**Results for crystals that contain cadmium: volume per atom and density**

The following table gives calculated values for 6 crystals that contain cadmium: the volume per atom and density, obtained with PBE in VASP 6.6.1.

```
crystal      structure  volume per atom (Å³)  density (g/cm³)
Cd2Se     antifluorite                  27.7             6.07
CdH2          fluorite                  11.1             5.71
Mg3CdTe4         P-3m1                  27.3             5.29
Cd3Cl2            R-3c                  30.1             4.50
CdBr3            P-6m2                  40.1             3.65
Sr3Cd       Cu3Au type                  42.8             3.64
```

The volume per atom mostly runs against the density: crystals with a higher density generally show a smaller volume per atom. An exception can be seen in Cd2Se and CdH2. With a density of 6.07 g/cm³ against 5.71 g/cm³, Cd2Se has the higher density, and still its volume per atom is larger: 27.7 Å³ against 11.1 Å³ for CdH2. The atoms of Cd2Se take up more room than those of CdH2, yet Cd2Se is denser. The reason is the mean atomic mass, which is 101 u for Cd2Se and 38 u for CdH2.